### Table of densities of states near the Fermi level, crystals of two elements

For 16 crystals of two elements, densities of states near the Fermi level were computed. The method was r2SCAN, and the program was GPAW. The table shows the results. These calculations start from structures relaxed with another method, PBEsol. Unlike the other values, the mean atomic mass is fixed by the formula.

```
crystal              DOS within 0.2 eV of the Fermi level (states/eV per atom)  mean atomic mass (u)
K2Au3 (Immm)                                                              0.20                133.82
ZnAu5 (R32)                                                               0.27                175.04
FeRu3 (P6_3/mmc)                                                          0.84                 89.76
LiAl (WC type)                                                            0.26                 16.96
CrFe3 (P-6m2)                                                             1.25                 54.88
Zr3Sn (Pm-3n)                                                             1.28                 98.10
FePt3 (Cu3Au type)                                                        0.70                160.27
TiB (Pnma)                                                                0.45                 29.34
InAg3 (Cu3Au type)                                                        0.27                109.61
SrPd2 (cubic Laves)                                                       0.36                100.15
LiPb (CsCl type)                                                          0.32                107.07
LaIn (CsCl type)                                                          0.45                126.86
Ti3Hg (Pm-3n)                                                             0.75                 86.05
PtSi (P2_13)                                                              0.20                111.58
LiPt7 (Fm-3m)                                                             1.05                171.56
HfS (WC type)                                                             0.06                105.28
```

- Zr3Sn has the highest density of states near the Fermi level in the table, 1.28 states/eV per atom. The lowest density of states near the Fermi level belongs to HfS, with 0.06 states/eV per atom.
- Sorting by mean atomic mass gives no clear order in the density of states near the Fermi level.
- The mean density of states near the Fermi level is 0.93 states/eV per atom for the 3 crystals that contain iron. It is 0.46 states/eV per atom for the rest.